**Calculated density and volume per atom across crystals that contain palladium**

The table lists the density and volume per atom of 9 crystals that contain palladium, which we calculate with PBEsol in VASP. The column for mean atomic mass follows directly from each formula and involves no calculation of the crystal.

| crystal | structure | density (g/cm³) | volume per atom (Å³) | mean atomic mass (u) |
|---|---|---|---|---|
| YbPd3Pt2 | Cmmm | 14.12 | 17.294 | 147.1 |
| SrPd3Pt2 | Cmmm | 12.19 | 18.091 | 132.8 |
| Cu3Pd3Sn2 | Pmm2 | 10.45 | 14.842 | 93.4 |
| InCu4Pd | F-43m | 9.87 | 13.336 | 79.2 |
| NiPdSn2 | P2_1/m | 9.43 | 17.717 | 100.6 |
| Fe3Pd | Immm | 9.23 | 12.324 | 68.5 |
| CoPd3B4 | Pm | 9.09 | 9.623 | 52.7 |
| Ni2Pd2Si3Ge | Pm | 7.44 | 13.586 | 60.9 |
| CoNi5PdIrSi8 | Pm | 7.31 | 12.440 | 54.7 |

Crystals with a higher mean atomic mass mostly have a higher density as well. NiPdSn2 and Cu3Pd3Sn2 run against this tendency: NiPdSn2 has the higher mean atomic mass of the two (100.6 u against 93.4 u), yet its density, 9.43 g/cm³, is lower than that of Cu3Pd3Sn2, 10.45 g/cm³. NiPdSn2 is the less dense of the two although its atoms are heavier. The reason is that they take up more room, with a volume per atom of 17.717 Å³ against 14.842 Å³ for Cu3Pd3Sn2. Of all entries, YbPd3Pt2 has the highest density, at 14.12 g/cm³, and CoNi5PdIrSi8 has the lowest, at 7.31 g/cm³.